The table below lists the lattice parameter a and density of 8 crystals with the rock-salt structure that contain sulfur, all calculated with AM05 in SIESTA 5.4.2.

```
crystal  a (Å)  density (g/cm³)
CdS       5.42             6.04
BaS       6.38             4.34
SnS       5.79             5.15
LaS       5.84             5.71
HgS       5.47             9.46
PbS       5.96             7.52
MgS       5.22             2.64
GeS       5.38             4.46
```

Knowing the density of a crystal here tells you little about its lattice parameter a. In GeS 5.38 Å, SnS 5.79 Å, PbS 5.96 Å, one element moves down its group while the rest stay the same, and each step raises the lattice parameter a. BaS has the largest lattice parameter a in the table, at 6.38 Å, and MgS the smallest, at 5.22 Å.